Using VASP with PBEsol, we calculated the outward shift of the neighbours, maximum gap near the Fermi level and maximum shift of a host atom of 8 titanium vacancies in crystals that contain oxygen. The results are tabulated here.

```
crystal	crystal structure	defect	mean outward shift of neighbours (Å)	max. gap near the Fermi level (eV)	max. shift of a host atom (Å)
BaTi2PbO6	P4mm	Ti vacancy, cell of 29 atoms	0.2	0.884	1.288
HfTi4Pb5O15	Cm	Ti vacancy (site 2 of 4), cell of 24 atoms	0.3	1.090	1.254
CaTi2PbO6	Pmm2	Ti vacancy, cell of 29 atoms	0.3	1.128	1.187
ZrHfTi2O8	Pm	Ti vacancy (site 1 of 2), cell of 23 atoms	0.3	2.387	1.134
HfTi3O8	P2/m	Ti vacancy (site 1 of 2), cell of 23 atoms	0.3	2.427	0.858
MgTi2CdO6	R3	Ti vacancy (site 2 of 2), cell of 39 atoms	0.3	2.810	0.401
MgTiO3	R-3	Ti vacancy, cell of 39 atoms	0.2	2.726	0.353
BaSrTi2O6	P4mm	Ti vacancy (site 1 of 2), cell of 29 atoms	0.1	1.671	0.294
```

Among all entries, the Ti vacancy in MgTi2CdO6 has the largest maximum gap near the Fermi level at 2.810 eV, while the Ti vacancy in BaTi2PbO6 has the smallest at 0.884 eV. The data show a tendency for maximum gap near the Fermi level to be smaller where maximum shift of a host atom is larger. Compared with the Ti vacancy in BaSrTi2O6, the Ti vacancy in HfTi3O8 has a larger maximum shift of a host atom (0.858 Å versus 0.294 Å) and yet a larger maximum gap near the Fermi level (2.427 eV versus 1.671 eV). A mean maximum gap near the Fermi level of 1.034 eV is found for the 3 crystals that contain lead. The remaining crystals average 2.404 eV.